**Zinc-doped crystals that contain palladium: density of states near the Fermi level, substitution energy and distance to the site's neighbours**

Here we have 7 zinc-doped crystals that contain palladium. For each one, the density of states near the Fermi level, substitution energy and distance to the site's neighbours were calculated with PBE in VASP.

```
crystal     crystal structure                      defect  DOS within 0.4 eV of the Fermi level (states/eV per atom)  substitution energy (eV)  mean distance to neighbours (Å)
Al3Pd2                  P-3m1  Zn-doped, cell of 30 atoms                                                       0.26                     0.630                           2.6052
Pd4SiGe                   P-6  Zn-doped, cell of 36 atoms                                                       0.29                     0.363                           2.6453
Li4In2CdPd                R3m  Zn-doped, cell of 32 atoms                                                       0.34                     0.032                           3.0223
LiMgHgPd                F-43m  Zn-doped, cell of 32 atoms                                                       0.34                    -0.152                           2.7087
MnPd                CsCl type  Zn-doped, cell of 32 atoms                                                       0.57                    -0.702                           2.6602
Ni2Pd                  I4/mmm  Zn-doped, cell of 27 atoms                                                       1.43                    -0.782                           2.6068
FeAuPd6                P4/mmm  Zn-doped, cell of 32 atoms                                                       0.94                    -0.978                           2.7878
```

- Zn-doped Ni2Pd has the highest density of states near the Fermi level here, 1.43 states/eV per atom. Zn-doped Al3Pd2 has the lowest, 0.26 states/eV per atom.
- Now compare the density of states near the Fermi level with the substitution energy. Crystals whose density of states near the Fermi level is higher mostly have a lower substitution energy. This is a tendency, not a strict rule.
- Compare Zn-doped Ni2Pd with Zn-doped FeAuPd6. The density of states near the Fermi level is 1.43 states/eV per atom for Zn-doped Ni2Pd and 0.94 states/eV per atom for Zn-doped FeAuPd6. The substitution energy is -0.782 eV for Zn-doped Ni2Pd and -0.978 eV for Zn-doped FeAuPd6. So here the trend breaks, since the substitution energy of Zn-doped Ni2Pd is higher.

We treat the defects as neutral. Each energy assumes the atoms come from or go to the pure elements.